### Band gaps of crystals that contain cadmium

The band gaps of 14 crystals that contain cadmium were calculated with PBEsol+D3 in GPAW, and the results are collected in the following table. All values refer to crystal structures that had been relaxed with PBEsol in an earlier step. The mean atomic mass is not a result of the calculations but follows directly from the chemical formula.

```
crystal,band gap (eV),mean atomic mass (u)
Cd3Te2Se (P3m1),0.212,111.9
Mg4ZnCdO6 (P2/m),2.420,30.9
CdSe (rock salt),0.000,95.7
Ga3Cd5 (Pmmm),0.000,96.4
Cd2SnO4 (Pbam),0.450,58.2
CdSO4 (Pmn2_1),3.128,34.7
Zn2CdHgSe2S2 (Pm),0.390,83.2
Zn3CdSe2S2 (Cmm2),1.206,66.3
CdTe4S (Pmn2_1),0.000,109.1
Cd2TeSe (P4/mmm),0.000,107.8
Al3InCd2O8 (Cm),1.205,39.2
MgCdSe2 (P-4m2),1.417,73.7
Ga2CdTe4 (I-4),1.128,108.9
Cd6Te5Se (P-3m1),0.000,116.0
```

The mean band gap is 1.801 eV for the 4 crystals that contain oxygen and 0.435 eV for all other crystals in the table. Mean atomic mass and band gap are negatively correlated in this set: crystals whose mean atomic mass is higher mostly have a smaller band gap.

This does not apply to every pair. Cd3Te2Se has a higher mean atomic mass than CdSe (111.9 u and 95.7 u) and nevertheless a larger band gap (0.212 eV and 0.000 eV). Likewise, MgCdSe2 combines a higher mean atomic mass than Cd2SnO4 (73.7 u versus 58.2 u) with a larger band gap (1.417 eV versus 0.450 eV).

With PBEsol+D3, calculated band gaps are usually smaller than the measured values.